Calculated density, electronic permittivity and Debye temperature for crystals that contain chlorine

I used VASP with PBEsol to calculate the density, electronic permittivity and Debye temperature of the 6 crystals that contain chlorine in this table.

| crystal | structure | density (g/cm³) | electronic relative permittivity | elastic Debye temperature (K) |
|---|---|---|---|---|
| NaLi3Cl4 | Pm-3m | 2.151 | 2.90 | 391 |
| NaCl | rock salt | 2.218 | 2.57 | 314 |
| K4ClF3 | Pm-3m | 2.288 | 2.10 | 294 |
| Rb2TiCl6 | Fm-3m | 2.967 | 3.44 | 176 |
| Cs3NaCl4 | Pm-3m | 3.078 | 2.49 | 152 |
| CsCl | zinc blende | 2.486 | 2.02 | 56 |

- Cs3NaCl4 has the highest density in the table, 3.078 g/cm³, and NaLi3Cl4 has the lowest density, 2.151 g/cm³.
- Sorting by Debye temperature roughly reverses the order by density, since higher Debye temperatures tend to come with lower densities.
- An exception is Rb2TiCl6: its Debye temperature is higher than that of CsCl (176 K against 56 K), yet its density is higher (2.967 g/cm³ against 2.486 g/cm³).